For 13 films that contain titanium, the table gives the mean nearest-neighbour distance and surface energy. These are calculated values, obtained with MACE-MPA-0+D3(BJ) in MACE 0.3.16.

```
crystal            crystal structure    film  mean nearest-neighbour distance (Å)  surface energy (J/m²)
ZrTiO4(001)                     C2/m  13.0 Å                                 1.92                    0.6
ZrTiPb2O6(010)                  Amm2   8.0 Å                                 2.04                    0.9
TiGeO4(010)                     Cmmm  12.9 Å                                 1.87                    1.1
KLaTiO4(100)                  P4/nmm   9.5 Å                                 2.11                    1.1
CaTiO3(001)                     Pnma   5.3 Å                                 1.94                    1.3
SrTiO3(100)                   I4/mcm  11.1 Å                                 2.00                    1.3
Sr2ZrTiO6(100)                  I4/m   8.5 Å                                 2.06                    1.3
TiO2(110)                   I4_1/amd  10.7 Å                                 1.86                    1.4
Ti2N2O(010)                   Cmc2_1  12.0 Å                                 1.84                    1.5
HfTiSi2C4(11-20)                P3m1   8.1 Å                                 1.89                    1.6
MgTiN2(001)                     Pnma   7.1 Å                                 1.94                    2.1
Ti2Pt2SiGe(11-20)                R3m   6.2 Å                                 2.49                    2.3
TiNiSi(110)             half-Heusler   9.9 Å                                 2.33                    2.7
```

We find no clear connection between the surface energy and the mean nearest-neighbour distance of these crystals. The surface energy ranges from 0.6 J/m² for ZrTiO4(001) up to 2.7 J/m² for TiNiSi(110).